## Crystals of space group P2/m compared by minimum direct gaps

VASP calculations with PBEsol give the minimum direct gaps of the 12 crystals of space group P2/m listed here. Geometries come from an earlier relaxation with PBE. Mean atomic masses are taken from the formulas rather than computed.

| crystal | mean atomic mass (u) | minimum direct gap (eV) |
|---|---|---|
| Pb6SeS5 | 123.5 | 0.3 |
| Al3Ga3Fe2 | 50.2 | 0.6 |
| SiSn3O8 | 42.7 | 1.0 |
| SiGeSn2O8 | 38.8 | 1.1 |
| Ti3SiO8 | 25.0 | 1.4 |
| SiGe3O8 | 31.2 | 1.8 |
| HfTi3O8 | 37.5 | 1.9 |
| ZrTi3O8 | 30.2 | 1.9 |
| Zr3SiO8 | 35.8 | 2.5 |
| Mg3ZnO4 | 25.3 | 2.6 |
| Hf3SiO8 | 57.6 | 2.8 |
| ZrHf3O8 | 62.9 | 3.6 |

Among these crystals, ZrHf3O8 shows the largest minimum direct gap and Pb6SeS5 the smallest, with 3.6 eV and 0.3 eV. Across the table, the minimum direct gap gives little indication of the mean atomic mass. The 3 crystals that contain hafnium have a mean minimum direct gap of 2.8 eV, against 1.5 eV for the rest. Along Ti3SiO8 1.4 eV, Zr3SiO8 2.5 eV, Hf3SiO8 2.8 eV, each step down the group increases the minimum direct gap.